**Calculated lattice parameter a and formation energy: crystals with the zinc-blende structure**

Here 20 crystals with the zinc-blende structure are listed with lattice parameter a and formation energy. These values were calculated in UPET with PET-MAD-S 1.6. No calculation enters the mean atomic mass. It is fixed by the composition.

| crystal | mean atomic mass (u) | a (Å) | formation energy (eV/atom) |
|---|---|---|---|
| PbTe | 167.4 | 7.274 | -0.26 |
| SnP | 74.8 | 6.194 | 0.27 |
| BiTe | 168.3 | 7.245 | 0.31 |
| InP | 72.9 | 5.904 | -0.37 |
| ZnS | 48.7 | 5.391 | -1.02 |
| GaP | 50.3 | 5.449 | -0.52 |
| GaSb | 95.7 | 6.138 | -0.24 |
| YN | 51.5 | 5.265 | -1.71 |
| GaN | 41.9 | 4.498 | -0.67 |
| GaBi | 139.4 | 6.357 | -0.03 |
| ZrSi | 59.7 | 6.027 | 0.43 |
| NbN | 53.5 | 4.754 | -0.89 |
| PtSb | 158.4 | 5.994 | -0.17 |
| GaAs | 72.3 | 5.673 | -0.44 |
| InTe | 121.2 | 6.920 | -0.18 |
| PtSe | 137.0 | 5.639 | -0.02 |
| GeTe | 100.1 | 6.717 | 0.23 |
| TiSi | 38.0 | 5.762 | 0.68 |
| YP | 59.9 | 6.288 | -1.34 |
| TcN | 55.5 | 4.566 | -0.03 |

The table shows a tendency. As the mean atomic mass grows, the lattice parameter a mostly grows as well. The tendency fails for PtSe and YP. The mean atomic mass is 137.0 u for PtSe and 59.9 u for YP. The lattice parameter a is 5.639 Å for PtSe and 6.288 Å for YP, so that of PtSe is smaller. TcN and TiSi form another exception. TcN has the higher mean atomic mass of the two, at 55.5 u against 38.0 u. Its lattice parameter a, however, is smaller than that of TiSi, at 4.566 Å against 5.762 Å.